Calculations with PBEsol, carried out in VASP, yielded the mean nearest-neighbour distance, degree of spin polarisation near the Fermi level and maximum atomic spin moment of the 13 crystals that contain iron shown in the table.

| crystal | mean nearest-neighbour distance (Å) | degree of spin polarisation (%) | max. spin moment of an atom (μB) |
|---|---|---|---|
| FeMoB (P-62m) | 2.22 | 4.87 | 1.123 |
| Mn5FeGe2 (Amm2) | 2.47 | 23.03 | 1.610 |
| Fe4Te3Se (P-6m2) | 2.51 | 19.48 | 1.752 |
| Fe3Sn2 (R-3m) | 2.57 | 9.56 | 2.056 |
| PrFeNi4 (P-6m2) | 2.47 | 40.26 | 2.121 |
| CaFeSbF (P4/nmm) | 2.45 | 36.38 | 2.364 |
| FeTe (rock salt) | 2.66 | 75.44 | 2.394 |
| Fe2CoCu (Cmmm) | 2.49 | 38.39 | 2.471 |
| Fe5Co2NiPt2 (P4/mmm) | 2.48 | 54.53 | 2.746 |
| Fe3CoPt2 (P3m1) | 2.52 | 64.56 | 2.776 |
| Fe4Co4CO (Pmmm) | 2.00 | 40.83 | 2.998 |
| Fe2Ni2Pt3Rh (Cmmm) | 2.61 | 29.32 | 3.072 |
| SmFe2Pb2 (I4/mmm) | 2.77 | 71.73 | 5.468 |

The degree of spin polarisation near the Fermi level ranges from 4.87 % for FeMoB to 75.44 % for FeTe. Crystals with a larger maximum atomic spin moment tend to have a higher degree of spin polarisation near the Fermi level as well. The tendency is not followed by Fe2Ni2Pt3Rh and FeTe. Although the maximum atomic spin moment of Fe2Ni2Pt3Rh is larger (3.072 μB against 2.394 μB), its degree of spin polarisation near the Fermi level is lower than that of FeTe (29.32 % against 75.44 %). CaFeSbF and FeTe are nearly alike in maximum atomic spin moment (2.364 μB and 2.394 μB) yet differ clearly in degree of spin polarisation near the Fermi level (36.38 % and 75.44 %).